The values in the following table are the elastic constant C13, mean nearest-neighbour distance and elastic constant C12 of 9 crystals of space group P3m1. I obtained them from MACE-MPA-0 calculations carried out in MACE 0.3.16.

```
crystal     C13 (GPa)  mean nearest-neighbour distance (Å)  C12 (GPa)
Zn2BeHgS4          40                                2.291       51.3
VGaGeC             56                                2.152       78.6
HfVC               87                                2.140       75.8
Mg3HgSe2S2         32                                2.540       42.0
ZrHf2C2N          150                                2.292      152.0
AlInCu2O4          86                                1.983       98.7
LiSbS2             21                                2.502       45.2
MnCdAsI            19                                2.809       47.6
TaWMo2C4          266                                2.198      257.3
```

The largest mean nearest-neighbour distance in the table belongs to MnCdAsI (2.809 Å), the smallest to AlInCu2O4 (1.983 Å). I see a general tendency for the elastic constant C13 to be lower in crystals whose mean nearest-neighbour distance is larger. The tendency does not hold for ZrHf2C2N and VGaGeC: with 2.292 Å the mean nearest-neighbour distance of ZrHf2C2N is larger than the 2.152 Å of VGaGeC, while the elastic constant C13 of ZrHf2C2N, 150 GPa, is higher than that of VGaGeC, 56 GPa. TaWMo2C4 and AlInCu2O4 depart from the tendency as well. Although TaWMo2C4 has the larger mean nearest-neighbour distance of the two (2.198 Å versus 1.983 Å), its elastic constant C13 (266 GPa) is higher than that of AlInCu2O4 (86 GPa). Compare Zn2BeHgS4 and ZrHf2C2N: similar mean nearest-neighbour distance, 2.291 Å and 2.292 Å, but distinctly different elastic constant C13, 40 GPa and 150 GPa.